This memo covers 9 crystals of space group Fm-3m. Their volume per atom and maximum atomic spin moment were calculated with VASP using PBE+U, and the results are tabulated below. Mean atomic masses are taken from the formulae rather than from the calculations.

```
crystal	volume per atom (Å³)	mean atomic mass (u)	max. spin moment of an atom (μB)
Eu6Mg23B	26.64	49	6.8
Li23Gd6C	22.49	37	7.1
Sr2CrAsO6	11.72	40	2.9
MgFe6O8	13.90	32	3.6
MnNi6O8	9.89	36	3.1
Eu4Sc7Ru4	22.60	88	6.7
Mn6PtGe2O9	14.25	45	4.6
Eu6Cu15Ag8	18.52	94	6.8
Eu6Ga16Os7	18.56	116	6.7
```

Crystals whose maximum atomic spin moment is larger mostly show a larger volume per atom as well. Eu6Cu15Ag8 and Eu4Sc7Ru4 are an exception: the maximum atomic spin moment of Eu6Cu15Ag8 is larger (6.8 μB against 6.7 μB), but its volume per atom of 18.52 Å³ is smaller than that of Eu4Sc7Ru4 (22.60 Å³).

Of the crystals listed, Eu6Mg23B has the largest volume per atom (26.64 Å³) and MnNi6O8 the smallest (9.89 Å³). The 4 crystals that contain oxygen have a mean volume per atom of 12.44 Å³, against 21.76 Å³ for the remainder.